Results for crystals that contain indium: mean nearest-neighbour distance, density and formation energy

Listed below are the mean nearest-neighbour distance, density and formation energy of 20 crystals that contain indium, as calculated with LDA using CP2K. The mean atomic mass is not a calculated quantity. It follows directly from the chemical formula.

| crystal | mean atomic mass (u) | mean nearest-neighbour distance (Å) | density (g/cm³) | formation energy (eV/atom) |
|---|---|---|---|---|
| GaIn2 (Cmcm) | 99.79 | 3.0226 | 7.384 | 0.0495 |
| InTe (C2/m) | 121.21 | 2.8408 | 6.689 | -0.2986 |
| In2SnTe2Se2 (R3m) | 108.78 | 2.8197 | 6.683 | -0.3580 |
| AlGa2In3Te6 (Cm) | 106.37 | 2.9120 | 6.655 | -0.2847 |
| Sc2InBiTe6 (Pm) | 117.93 | 2.8720 | 6.560 | -0.7359 |
| In2SbN (P-4m2) | 91.35 | 2.3625 | 6.539 | 0.1556 |
| In2Ge2O5 (P-3m1) | 50.54 | 2.2200 | 6.473 | -1.2382 |
| AlGa2InO6 (R3) | 37.72 | 1.9232 | 6.344 | -2.3244 |
| InBSbAs (Pmm2) | 80.58 | 2.2573 | 6.048 | 0.3032 |
| YInAg2Te4 (I-4) | 116.23 | 2.7694 | 5.744 | -0.4381 |
| GaIn4BAs6 (Cm) | 82.45 | 2.4080 | 5.707 | -0.0547 |
| Al2In4AsPN4 (Cm) | 56.26 | 2.0727 | 5.579 | -0.3736 |
| Ga3In2As5 (R3m) | 81.34 | 2.4790 | 5.543 | -0.2540 |
| GaInSe2 (R3m) | 85.62 | 2.5385 | 5.488 | -0.5054 |
| InCuSeS (Pmm2) | 72.35 | 2.3503 | 5.482 | -0.5161 |
| ScAlIn2N4 (P3m1) | 44.70 | 2.0224 | 5.448 | -0.9661 |
| Al2GaInN4 (I-42m) | 36.82 | 1.9294 | 5.289 | -1.1001 |
| InBAsP (Pmm2) | 57.88 | 2.1820 | 5.238 | 0.1225 |
| In4AsP3 (P-43m) | 78.39 | 2.5441 | 5.095 | -0.2146 |
| Al2In4P3N3 (Cm) | 54.02 | 2.1075 | 5.037 | -0.3215 |

The largest mean nearest-neighbour distance in the table is found for GaIn2, at 3.0226 Å, and the smallest for AlGa2InO6, at 1.9232 Å. Where the mean atomic mass is higher, the mean nearest-neighbour distance is mostly larger too. Counter to this tendency, the mean nearest-neighbour distance of In2SbN (2.3625 Å) is smaller than that of In4AsP3 (2.5441 Å), even though the mean atomic mass of In2SbN is higher (91.35 u vs 78.39 u). It should be kept in mind that these calculations give no indication of whether all of the crystals can be prepared. Some of them exist only on paper.